Results for point defects in crystals that contain carbon: change in volume per atom, density of states near the Fermi level and distance to the site's neighbours

Listed are 6 point defects in crystals that contain carbon with their change in volume per atom, density of states near the Fermi level and distance to the site's neighbours, as calculated in GPAW with PBEsol.

\begin{tabular}{lrrrrr}
\hline
crystal & crystal structure & defect & change in volume (\%) & DOS within 0.4 eV of the Fermi level (states/eV per atom) & mean distance to neighbours (Å) \\
\hline
WMo2C3 & P-6m2 & 25\% Nb & 1.7 & 0.29 & 2.249 \\
NbC & I4/mmm & 25\% S, +1.6\% biaxial strain in the (001) plane & 10.2 & 0.47 & 2.457 \\
Si2GeSnC2 & P3m1 & 25\% Ga & -0.1 & 0.16 & 2.413 \\
TiNbAlC & P-6m2 & Hg-doped, cell of 32 atoms & 0.8 & 0.35 & 2.978 \\
Zr2InC & P6\_3/mmc & 25\% Zn & -1.8 & 0.46 & 3.146 \\
WMo3C4 & P6\_3/mmc & Cl-doped, cell of 32 atoms & 2.2 & 0.30 & 2.346 \\
\hline
\end{tabular}

A tendency showed between density of states near the Fermi level and distance to the site's neighbours: the two mostly rose together. Against this tendency, WMo2C3 with 25% Nb had a higher density of states near the Fermi level than Si2GeSnC2 with 25% Ga (0.29 states/eV per atom and 0.16 states/eV per atom) but a smaller distance to the site's neighbours (2.249 Å and 2.413 Å). The largest distance to the site's neighbours was found for Zr2InC with 25% Zn, at 3.146 Å. The smallest distance to the site's neighbours was that of WMo2C3 with 25% Nb, at 2.249 Å.